For 13 point defects in crystals that contain silicon, the table reports the maximum shift of a host atom, defect formation energy and outward shift of the neighbours. All entries come from PET-OMAD-S+D3(BJ) calculations that we run in UPET.

| crystal | crystal structure | defect | max. shift of a host atom (Å) | defect formation energy (eV) | mean outward shift of neighbours (Å) |
|---|---|---|---|---|---|
| HfPtSi | half-Heusler | Si vacancy, cell of 23 atoms | 0.058 | 4.4 | 0.058 |
| Si3Ge3N8 | R-3m | Ge-on-Si antisite (6-fold site), cell of 28 atoms | 0.065 | 2.6 | 0.061 |
| W2MoSi6 | C222 | Mo-on-Si antisite (next to 3 Mo, 5 Si and 2 W), cell of 36 atoms | 0.082 | 2.7 | 0.024 |
| Si5SnC6 | P3m1 | C vacancy (site 5 of 6), cell of 47 atoms | 0.091 | 3.3 | 0.059 |
| RuSi | P2_13 | Si vacancy, cell of 31 atoms | 0.092 | 2.0 | -0.041 |
| ZrSi3Ge2N8 | Cc | Si-on-Ge antisite (site 2 of 2), cell of 28 atoms | 0.102 | -2.5 | -0.084 |
| MoSi2 | P6_222 | Mo vacancy, cell of 26 atoms | 0.115 | 3.7 | -0.065 |
| SiC | zinc blende | Si vacancy, cell of 53 atoms | 0.127 | 8.0 | 0.127 |
| Si3Ge4Sn3 | R3m | Ge-on-Sn antisite (next to 1 Ge and 3 Si), cell of 30 atoms | 0.139 | -0.2 | -0.136 |
| IrSi | P2_13 | Ir vacancy, cell of 31 atoms | 0.177 | 1.5 | -0.049 |
| SiO2 | P1 | O vacancy (site 6 of 8), cell of 23 atoms | 0.289 | 1.1 | -0.184 |
| Si4GeC5 | R3m | Si-on-C antisite (site 3 of 5), cell of 40 atoms | 0.343 | 3.8 | 0.230 |
| Si7SnC8 | Cm | Si vacancy (site 5 of 7), cell of 31 atoms | 0.762 | 7.6 | 0.371 |

The outward shift of the neighbours ranges from -0.184 Å for the O vacancy in SiO2 to 0.371 Å for the Si vacancy in Si7SnC8. The defect formation energy and the outward shift of the neighbours follow a common trend: where the defect formation energy is higher, the outward shift of the neighbours is usually larger too. The trend does not hold for the Mo vacancy in MoSi2 and the Ge-on-Si antisite in Si3Ge3N8. Although the defect formation energy of the Mo vacancy in MoSi2 is higher (3.7 eV against 2.6 eV), its outward shift of the neighbours is smaller (-0.065 Å against 0.061 Å). We find a further counterexample in the O vacancy in SiO2 and the Si-on-Ge antisite in ZrSi3Ge2N8. With 1.1 eV, the O vacancy in SiO2 has the higher defect formation energy, while the Si-on-Ge antisite in ZrSi3Ge2N8 reaches -2.5 eV. The outward shift of the neighbours of the O vacancy in SiO2, however, is smaller, at -0.184 Å compared with -0.084 Å for the Si-on-Ge antisite in ZrSi3Ge2N8. We split the table into the 4 crystals that contain carbon and the others. Their mean outward shift of the neighbours is 0.197 Å and -0.046 Å, respectively. We treat the defects as neutral and take the pure elements as the source and sink of the exchanged atoms.